## Density, formation energy and mean nearest-neighbour distance for a set of crystals that contain tin

The table below lists the density, formation energy and mean nearest-neighbour distance of 11 crystals that contain tin, as calculated with r2SCAN in VASP 6.6.1. Unlike the other quantities, the mean atomic mass is not calculated but derived from the chemical formula.

```
crystal,structure,density (g/cm³),formation energy (eV/atom),mean atomic mass (u),mean nearest-neighbour distance (Å)
SiGeSnO6,P2,3.375,-2.0465,35,1.6857
Si7Sn3C2,Cm,4.370,0.3925,48,2.1484
Cd2Sn2BiSb3,C2,6.022,-0.0537,130,2.8346
SnSb2Te4,I-4m2,6.149,-0.0709,125,3.0648
Si4GeSn2PbO16,Cm,6.286,-2.1302,37,1.8331
Zn3SnO,Pm-3m,7.009,-0.1477,66,2.3171
Pd4Si3Sn2,Amm2,7.025,-0.1975,83,2.4510
ZrTi3Pd4Sn4,P-43m,7.810,-0.6908,95,2.6837
In4Cu3Sn,P4mm,8.110,0.1129,96,2.8537
CuAuSnBi,P3m1,10.999,-0.0101,147,2.7039
W2GeSn3,Cm,11.950,0.4171,133,2.7873
```

Of the crystals listed, SnSb2Te4 has the largest mean nearest-neighbour distance, at 3.0648 Å, and SiGeSnO6 the smallest mean nearest-neighbour distance, at 1.6857 Å. As a rule, though with some exceptions, the crystals with a higher mean atomic mass are also those with a larger mean nearest-neighbour distance. CuAuSnBi departs from this tendency. Its mean atomic mass is higher than that of SnSb2Te4 (147 u against 125 u), yet its mean nearest-neighbour distance is smaller (2.7039 Å against 3.0648 Å).